### Crystals of space group P312 and their lattice parameter a, elastic constant C44 and shear modulus

We report the lattice parameter a, elastic constant C44 and shear modulus of 8 crystals of space group P312. The values were obtained from SevenNet-l3i5 calculations in SevenNet. These calculations do not establish that every crystal considered here can be made. Some are known only on paper.

```
crystal      a (Å)  C44 (GPa)  shear modulus (GPa)
GaBiTeO6      5.23      62.18                56.63
LaTiAsO6      5.09      49.96                52.98
TaAl10W       4.92      44.81                39.06
NbAl10W       4.93      43.15                36.45
CrAl10W       4.89      40.45                38.26
Al10WMo       4.92      36.52                34.10
Mn3Zn2CdTe6   7.23       7.53                10.12
LiNiBrO6      4.82       7.07                23.37
```

Crystals with a higher shear modulus tend to have a higher elastic constant C44 as well. CrAl10W and NbAl10W run against this tendency. CrAl10W has the higher shear modulus of the two (38.26 GPa against 36.45 GPa), yet its elastic constant C44 is lower (40.45 GPa against 43.15 GPa). The elastic constant C44 is highest for GaBiTeO6 and lowest for LiNiBrO6.